This table collects calculated band gap, mean nearest-neighbour distance and density for 10 crystals of three elements. The calculations were carried out in VASP with HSE03. It should be said that the mean atomic mass is taken from the formula and is not an output of the calculations.

```
crystal  structure  band gap (eV)  mean nearest-neighbour distance (Å)  density (g/cm³)  mean atomic mass (u)
Sc3AlN4       Cmmm            1.1                                2.174             4.25                    27
HfSiS4    I4_1/amd            2.4                                2.200             4.48                    56
AlAgS2        P3m1            2.6                                2.412             4.50                    50
CuInS2       I-42d            1.1                                2.381             4.65                    61
Sc3GaN4       Cmmm            1.4                                2.194             4.95                    33
Sc3InN4       Cmmm            1.6                                2.245             5.43                    38
CuBiS2       I-42d            0.9                                2.449             5.65                    84
AlAgSe2       P3m1            1.7                                2.550             5.67                    73
Zr2CN       P4/mmm            0.0                                2.314             6.98                    52
HfSiO4    I4_1/amd            6.9                                1.703             7.02                    45
```

Looking at the band gap, the two ends of the range are HfSiO4 at 6.9 eV and Zr2CN at 0.0 eV. I could not find a clear connection between the mean nearest-neighbour distance and the band gap in these results. For Sc3AlN4 1.1 eV, Sc3GaN4 1.4 eV, Sc3InN4 1.6 eV, where one element moves down a group, each step gives a higher value of the band gap.